Bulk modulus, band gap and Poisson's ratio of crystals of space group Fm-3m

Table entries give the bulk modulus, band gap and Poisson's ratio for 11 crystals of space group Fm-3m. These values come from PBEsol calculations carried out in VASP 6.6.1.

```
crystal,bulk modulus (GPa),band gap (eV),Poisson's ratio
Ba2TiRuO6,193.04,0.0,0.2616
LuYF6,81.13,6.4,0.3252
Sr2SiGeO6,199.04,1.3,0.2128
Ba2TiTaO6,179.84,0.0,0.2520
Rh7W,307.46,0.0,0.2580
NaLaTa2O6,210.81,0.0,0.3440
Sc6InSnC2,107.53,0.0,0.1774
Ta3Nb,202.92,0.0,0.3590
LiMg3,32.10,0.0,0.2605
LiAg7,102.17,0.0,0.3398
Na2NbVO6,195.02,0.6,0.2868
```

No clear trend connects the Poisson's ratio with the bulk modulus here.